# Comparing point defects in crystals that contain tantalum by defect formation energy and density of states near the Fermi level

For each of 10 point defects in crystals that contain tantalum, the table gives the defect formation energy and density of states near the Fermi level, computed with PBEsol using the Quantum ESPRESSO 7.5 code.

```json
[
  {"crystal": "TaMo3N4", "crystal structure": "P-6m2", "defect": "Mo-on-Ta antisite, cell of 32 atoms", "defect formation energy (eV)": 1.1, "DOS within 0.4 eV of the Fermi level (states/eV per atom)": 0.36},
  {"crystal": "Ta2NbC3", "crystal structure": "I4/mmm", "defect": "C vacancy (next to 1 Nb and 5 Ta), cell of 29 atoms", "defect formation energy (eV)": 0.6, "DOS within 0.4 eV of the Fermi level (states/eV per atom)": 0.37},
  {"crystal": "ZrTaC2", "crystal structure": "P4/mmm", "defect": "Ta-on-Zr antisite, cell of 32 atoms", "defect formation energy (eV)": 0.5, "DOS within 0.4 eV of the Fermi level (states/eV per atom)": 0.27},
  {"crystal": "Ti2TaN3", "crystal structure": "P-3m1", "defect": "Ta vacancy, cell of 47 atoms", "defect formation energy (eV)": 0.6, "DOS within 0.4 eV of the Fermi level (states/eV per atom)": 0.39},
  {"crystal": "TiTaSi4", "crystal structure": "Amm2", "defect": "Si vacancy (site 4 of 4), cell of 29 atoms", "defect formation energy (eV)": 0.4, "DOS within 0.4 eV of the Fermi level (states/eV per atom)": 0.31},
  {"crystal": "Ta2Cu3Ag", "crystal structure": "P3m1", "defect": "Cu-on-Ag antisite, cell of 24 atoms", "defect formation energy (eV)": 0.0, "DOS within 0.4 eV of the Fermi level (states/eV per atom)": 0.56},
  {"crystal": "TaSnS2", "crystal structure": "P6_3/mmc", "defect": "S vacancy, cell of 31 atoms", "defect formation energy (eV)": 3.7, "DOS within 0.4 eV of the Fermi level (states/eV per atom)": 0.33},
  {"crystal": "Ta2W2CN", "crystal structure": "P2/m", "defect": "N vacancy, cell of 23 atoms", "defect formation energy (eV)": 2.3, "DOS within 0.4 eV of the Fermi level (states/eV per atom)": 0.49},
  {"crystal": "HfTaSi", "crystal structure": "Pnma", "defect": "Ta-on-Hf antisite, cell of 24 atoms", "defect formation energy (eV)": 0.4, "DOS within 0.4 eV of the Fermi level (states/eV per atom)": 0.45},
  {"crystal": "TaAs", "crystal structure": "WC type", "defect": "N interstitial, cell of 37 atoms", "defect formation energy (eV)": 0.3, "DOS within 0.4 eV of the Fermi level (states/eV per atom)": 0.22}
]
```

The density of states near the Fermi level spans the range from 0.22 states/eV per atom for the N interstitial in TaAs to 0.56 states/eV per atom for the Cu-on-Ag antisite in Ta2Cu3Ag. Plotting the defect formation energy against the density of states near the Fermi level for these crystals would give a scatter with no clear trend.